**Electron affinity and minimum direct gap of films with (010) faces**

Entries: 12 films with (010) faces. For each, electron affinity and minimum direct gap as calculated with HSE06@PBE (GPAW 26.7.0). Geometry from a prior relaxation with PBEsol.

| crystal | crystal structure | film | electron affinity (eV) | minimum direct gap (eV) |
|---|---|---|---|---|
| Na2CdCl4(010) | Pbam | 11.8 Å | 2.781 | 5.34 |
| LiLa2TaO6(010) | P2_1/c | 5.8 Å | 1.484 | 4.85 |
| Mg3ZnO4(010) | C2/m | 6.0 Å | 2.939 | 3.22 |
| Al3Ga2P4N(010) | Cm | 3.7 Å | 3.242 | 3.13 |
| BiSI(010) | Pnma | 8.3 Å | 3.832 | 2.82 |
| GaAlP2(010) | Pmc2_1 | 6.7 Å | 3.437 | 2.55 |
| Cs2RbKS6(010) | Cm | 11.4 Å | 2.610 | 2.53 |
| AlGaIn2P4(010) | Cm | 10.0 Å | 3.700 | 2.38 |
| GaAlAs2(010) | Cm | 10.0 Å | 3.690 | 2.28 |
| AlGaSe3(010) | Cm | 7.6 Å | 4.070 | 1.84 |
| AlIn2N3(010) | Imm2 | 5.1 Å | 4.245 | 1.57 |
| Ge4Te2SeS(010) | Cm | 4.0 Å | 3.711 | 1.29 |

Of all entries, AlIn2N3(010) has the largest electron affinity and LiLa2TaO6(010) the smallest (4.245 eV and 1.484 eV). Crystals with a larger minimum direct gap mostly have a smaller electron affinity. Exception: Al3Ga2P4N(010) has the larger minimum direct gap (3.13 eV vs 2.53 eV for Cs2RbKS6(010)), but its electron affinity is larger (3.242 eV vs 2.610 eV). The 6 crystals that contain aluminium average 3.731 eV in electron affinity. The others average 2.893 eV.